Computed minimum direct gap and effective electron mass of selected crystals that contain oxygen

Calculations with LMBJ in VASP 6.6.1 supplied the minimum direct gap and effective electron mass shown below for 10 crystals that contain oxygen. Before these calculations, the structures were relaxed with r2SCAN.

```
crystal    structure  minimum direct gap (eV)  electron mass (mₑ)
Zn3CdO4         R-3m                     2.23               0.310
Si2SnPbO8       Cmmm                     2.58               0.315
Si2GeSnO8       Cmmm                     4.46               0.370
CaZn3O4         R-3m                     3.70               0.383
SrZn2O3         Immm                     3.89               0.395
HfSi2SnO8       Cmmm                     4.67               0.463
BaHfSb2O8      P-3m1                     4.70               0.558
BaHfAs2O8      P-3m1                     6.00               0.631
SrCa2O3         Immm                     4.96               0.796
BaHfP2O8       P-3m1                     6.57               0.913
```

The effective electron mass ranges from 0.310 mₑ for Zn3CdO4 to 0.913 mₑ for BaHfP2O8. A larger minimum direct gap generally goes with a larger effective electron mass in this table, with some exceptions. Compared with CaZn3O4, Si2GeSnO8 has the larger minimum direct gap (4.46 eV against 3.70 eV) and yet the smaller effective electron mass (0.370 mₑ against 0.383 mₑ). Among the entries, 3 crystals contain barium. Their mean effective electron mass is 0.701 mₑ, while that of the others is 0.433 mₑ. For BaHfP2O8 0.913 mₑ, BaHfAs2O8 0.631 mₑ, BaHfSb2O8 0.558 mₑ, where one element moves down its group, the effective electron mass diminishes throughout.